Computed Young's modulus, transverse speed of sound, bulk modulus and minimum optical phonon frequency for a set of crystals of four elements

Calculations with MACE-MPA-0 in MACE 0.3.16 give the Young's modulus, transverse speed of sound, bulk modulus and minimum optical phonon frequency of the 10 crystals of four elements listed below.

| crystal | structure | Young's modulus (GPa) | transverse speed of sound (km/s) | bulk modulus (GPa) | min. optical phonon at Γ (cm⁻¹) |
|---|---|---|---|---|---|
| Zn4Hg4Se3S5 | Cm | 52 | 1.8 | 52.7 | 23 |
| Fe4NiPtIr2 | C2/m | 242 | 2.6 | 192.4 | 74 |
| GeSnTeS | R3m | 38 | 1.7 | 34.8 | 58 |
| Y2ScGaO6 | R3 | 165 | 3.5 | 155.4 | 134 |
| Al3Ga5As4P4 | R3m | 102 | 3.1 | 79.7 | 34 |
| Ge2PNO | Cc | 78 | 2.8 | 50.4 | 88 |
| V4Fe7RhSi4 | P-43m | 280 | 3.7 | 298.0 | 134 |
| Ta3Nb3C2S4 | P-3m1 | 118 | 2.1 | 173.9 | 16 |
| MgInAgSe3 | Cm | 35 | 1.7 | 41.6 | 33 |
| SrCaSn2O6 | Pmm2 | 178 | 3.6 | 129.9 | 58 |

Of all entries, V4Fe7RhSi4 shows the highest Young's modulus and MgInAgSe3 the lowest Young's modulus. In general, the Young's modulus is higher where the bulk modulus is higher, though not in every case. Compare Ta3Nb3C2S4 with SrCaSn2O6: a higher bulk modulus for Ta3Nb3C2S4 (173.9 GPa against 129.9 GPa) comes with a lower Young's modulus (118 GPa against 178 GPa).